Computed effective hole mass, shear modulus and maximum zone-centre phonon frequency without LO shift of crystals that contain oxygen

The table below lists the effective hole mass, shear modulus and maximum zone-centre phonon frequency without LO shift of 8 crystals that contain oxygen, calculated with PBEsol in GPAW.

```
crystal    structure  hole mass (mₑ)  shear modulus (GPa)  max. phonon at Γ, no LO shift (cm⁻¹)
WO3           P6/mmm            1.88                116.1                                   966
HfGeO4          Cmmm            1.67                115.5                                   808
YAlO3           P3m1            1.28                 35.0                                   730
LuTaO4         I-4m2            2.53                 32.6                                   703
MgZnCd2O4       P3m1            0.28                 27.9                                   593
MgO         wurtzite            0.97                 39.7                                   523
SrCaO2         P-6m2            0.79                 52.0                                   495
Bi2SeO2       I4/mmm            0.47                 35.0                                   431
```

If you compare the maximum zone-centre phonon frequency without LO shift and the effective hole mass column, you will see that a higher maximum zone-centre phonon frequency without LO shift mostly goes with a larger effective hole mass. HfGeO4 and LuTaO4 go against this tendency. The maximum zone-centre phonon frequency without LO shift is 808 cm⁻¹ for HfGeO4 and 703 cm⁻¹ for LuTaO4, so it is higher for HfGeO4, but the effective hole mass of HfGeO4 is smaller: 1.67 mₑ compared with 2.53 mₑ. Of all crystals in the table, LuTaO4 has the largest effective hole mass (2.53 mₑ), and MgZnCd2O4 has the smallest effective hole mass (0.28 mₑ).